Each of the 16 films with (10-10) faces in this table has its minimum direct gap, ionisation energy, mean nearest-neighbour distance and electron affinity from a PBEsol calculation run in Quantum ESPRESSO.

| crystal | crystal structure | film | minimum direct gap (eV) | ionisation energy (eV) | mean nearest-neighbour distance (Å) | electron affinity (eV) |
|---|---|---|---|---|---|---|
| CaMgO2(10-10) | R-3m | 4.6 Å | 1.90 | 3.579 | 2.0339 | 1.81 |
| NaS(10-10) | P-62m | 11.0 Å | 1.06 | 3.687 | 2.4509 | 3.54 |
| Al4SbAs3(10-10) | – | 14 Å, Sb at the surface | 0.77 | 4.485 | 2.4690 | 3.84 |
| ScAlN2(10-10) | R-3m | 5.3 Å | 0.52 | 4.551 | 1.9014 | 4.11 |
| Pb6Te5Se(10-10) | P-3m1 | 7.8 Å | 0.57 | 4.673 | 2.9861 | 4.15 |
| Ga3As2P(10-10) | P6_3mc | 10.2 Å | 0.95 | 4.927 | 2.3787 | 3.98 |
| InN(10-10) | – | 12 Å, In at the surface | 0.20 | 5.190 | 2.1043 | 4.99 |
| ZnTe(10-10) | wurtzite | 7.4 Å | 1.78 | 5.195 | 2.5654 | 3.42 |
| LaScO3(10-10) | P6_3/mmc | 9.7 Å | 3.17 | 5.360 | 2.1015 | 2.37 |
| HgS(10-10) | wurtzite | 14.4 Å | 0.25 | 5.479 | 2.4980 | 5.23 |
| CdPbS2(10-10) | R-3m | 6.9 Å | 1.34 | 5.500 | 2.5770 | 4.33 |
| CdS(10-10) | wurtzite | 3.6 Å | 1.95 | 5.740 | 2.4426 | 3.79 |
| AlN(10-10) | wurtzite | 5.4 Å | 2.68 | 5.752 | 1.7958 | 3.18 |
| ZnS(10-10) | wurtzite | 9.8 Å | 2.28 | 5.957 | 2.2638 | 3.68 |
| SiO2(10-10) | P3_221 | 11.4 Å | 2.59 | 7.411 | 1.5878 | 4.82 |
| BaCl2(10-10) | P-62m | 6.9 Å | 5.25 | 7.530 | 2.9802 | 2.31 |

- No other crystal in the table reaches the mean nearest-neighbour distance of Pb6Te5Se(10-10), 2.9861 Å, and none falls below that of SiO2(10-10), 1.5878 Å.
- Knowing the mean nearest-neighbour distance of a crystal here says little about its minimum direct gap.
- A close match in mean nearest-neighbour distance does not guarantee one in minimum direct gap. Pb6Te5Se(10-10) (2.9861 Å) and BaCl2(10-10) (2.9802 Å) show this, with minimum direct gaps of 0.57 eV and 5.25 eV.